Using PET-MAD-S 1.6 in UPET, I worked out the density and isotopically pure lattice thermal conductivity at 300 K for 14 crystals of three elements, and these calculated values make up the table below. Unlike the other columns, the mean atomic mass comes straight from the formula rather than from the calculations.

```
crystal,structure,density (g/cm³),"lattice thermal conductivity at 300 K, single isotopes (W/(m K))",mean atomic mass (u)
CaCO3,R-3c,2.70,3,20.02
CaMg3S4,Pm-3m,2.62,8,30.15
Al3InN4,P3m1,4.49,97,31.47
ScGaN2,R-3m,5.73,5,35.67
GeSnO4,Pmmm,6.55,16,42.56
NbInO4,C2/m,5.27,6,45.29
BaMoO4,I4_1/a,4.91,3,49.55
Ga2InP3,P3m1,4.36,39,57.86
Al2SbAs,Pmn2_1,3.99,34,62.66
LaSF,P4/nmm,5.50,5,63.32
NaInSe2,R-3m,5.11,2,73.94
Ga2SbAs,Pmn2_1,5.43,22,84.03
In2SbAs,Pmn2_1,5.62,11,106.58
In4Sb3As,Amm2,5.61,11,112.44
```

Al3InN4 comes out with the highest isotopically pure lattice thermal conductivity at 300 K in the table, 97 W/(m K), whilst NaInSe2 has the lowest isotopically pure lattice thermal conductivity at 300 K, 2 W/(m K). Knowing the mean atomic mass of a crystal in this table does not say much about its isotopically pure lattice thermal conductivity at 300 K.